Calculated band gaps of crystals of space group Fddd

Here we look at 6 crystals of space group Fddd. Their band gaps, given in the table, come from calculations with LDA carried out in the unnamed plane-wave code. The mean atomic mass is fixed by the formula, so it is not among the calculated results.

| crystal | mean atomic mass (u) | band gap (eV) |
|---|---|---|
| SiO2 | 20.03 | 5.6 |
| Na2MoO4 | 29.42 | 4.1 |
| S | 32.06 | 1.6 |
| Al2Ru | 51.68 | 0.1 |
| RuAl2 | 51.68 | 0.1 |
| TiGe2 | 64.38 | 0.0 |

The band gap ranges from 0.0 eV for TiGe2 up to 5.6 eV for SiO2.